For 11 single layers that contain tellurium, the density of states near the Fermi level and work function were calculated with LDA, using GPAW, and are given in the following table. Before these calculations, the structures were relaxed with rev-vdW-DF2.

| crystal | DOS within 0.2 eV of the Fermi level (states/eV per atom) | work function (eV) |
|---|---|---|
| HfCrTe2S2 | 0.41 | 5.434 |
| TiMoTe4 | 0.67 | 5.292 |
| HfVTe2S2 | 0.69 | 5.282 |
| PtTeSe | 0.40 | 5.165 |
| CoTe2 | 0.65 | 5.081 |
| Ti2W2Te7S | 0.61 | 5.060 |
| HfVTe4 | 0.60 | 4.998 |
| HfNbTe2Se2 | 0.55 | 4.922 |
| PtTe | 0.60 | 4.857 |
| HfTaTe4 | 0.55 | 4.592 |
| Ta2Te | 0.75 | 4.084 |

The largest work function in the table belongs to HfCrTe2S2, with 5.434 eV, and the smallest to Ta2Te, with 4.084 eV. Within this table, the work function and the density of states near the Fermi level show no clear relation. Averaged over the 3 crystals that contain sulfur, the work function is 5.259 eV, compared with 4.874 eV for the others.